For 11 films that contain niobium, we calculated the surface energy, mean nearest-neighbour distance and density of states near the Fermi level with PBEsol as implemented in the unnamed plane-wave code.

```
crystal,crystal structure,film,surface energy (J/m²),mean nearest-neighbour distance (Å),DOS within 0.2 eV of the Fermi level (states/eV per atom)
Nb2WCN2(010),Amm2,8.8 Å,3.2,2.1306,0.5
Ta2NbWMo2(010),Cmm2,6.9 Å,2.9,2.7229,1.0
TaNbAsP(010),Imm2,5.1 Å,2.8,2.4970,0.9
TiNbAlC(11-20),P-6m2,6.1 Å,2.8,2.2151,0.7
Nb8Ru(101),I4/mmm,9.2 Å,2.8,2.6407,1.0
Nb4As3P(010),Cm,8.5 Å,2.7,2.5071,0.7
Nb7Ru(100),I4/mmm,9.1 Å,2.5,2.6948,1.0
Nb2N3(10-10),P-3m1,10.4 Å,2.3,1.8060,0.3
NbNiGe2(101),P4/nmm,10.1 Å,2.0,2.4764,0.8
Nb4CN2(100),I-4m2,10.9 Å,1.8,2.1192,0.5
NbVSe4(001),P2_1/c,11.5 Å,0.7,2.3960,0.6
```

The mean nearest-neighbour distance mostly increases with the density of states near the Fermi level, so a higher density of states near the Fermi level usually means a larger mean nearest-neighbour distance. The tendency does not hold for NbNiGe2(101) and Nb4As3P(010). Although NbNiGe2(101) has a higher density of states near the Fermi level, 0.8 states/eV per atom compared with 0.7 states/eV per atom, its mean nearest-neighbour distance of 2.4764 Å is smaller than the 2.5071 Å of Nb4As3P(010). Separating the 3 crystals that contain nitrogen from the rest gives mean density of states near the Fermi level values of 0.4 states/eV per atom and 0.8 states/eV per atom, respectively.